Computed maximum atomic spin moment and formation energy across crystals that contain tellurium

Here are calculated values for 8 crystals that contain tellurium, covering maximum atomic spin moment and formation energy, obtained with PBE+D3(BJ) using GPAW. Unlike the other columns, the mean atomic mass is simply worked out from the formula.

```
crystal             max. spin moment of an atom (μB)  formation energy (eV/atom)  mean atomic mass (u)
FeTe (P4/nmm)                                    2.0                       −0.07                 91.72
VSn2Te3SeS2 (P3m1)                               1.4                       −0.31                 90.47
TiVTe4 (P2/m)                                    1.2                       −0.50                101.53
VWTe2SeS (P3m1)                                  0.7                       −0.48                100.17
V2TeSe3 (P3m1)                                   0.7                       −0.59                 77.73
VMoTe2SeS (P3m1)                                 0.7                       −0.55                 85.52
VMoTe3S (P3m1)                                   0.7                       −0.46                 93.63
VWTe2S2 (P-6m2)                                  0.6                       −0.56                 92.35
```

- The formation energy spans from −0.59 eV/atom for V2TeSe3 up to −0.07 eV/atom for FeTe.
- As a rough rule in this table, the formation energy is higher for crystals whose maximum atomic spin moment is larger, although not every pair follows it.
- One pair that goes against the trend is TiVTe4 and VMoTe3S. The maximum atomic spin moment is 1.2 μB for TiVTe4 and 0.7 μB for VMoTe3S, while the formation energy is −0.50 eV/atom and −0.46 eV/atom, so the formation energy of TiVTe4 is lower despite its larger maximum atomic spin moment.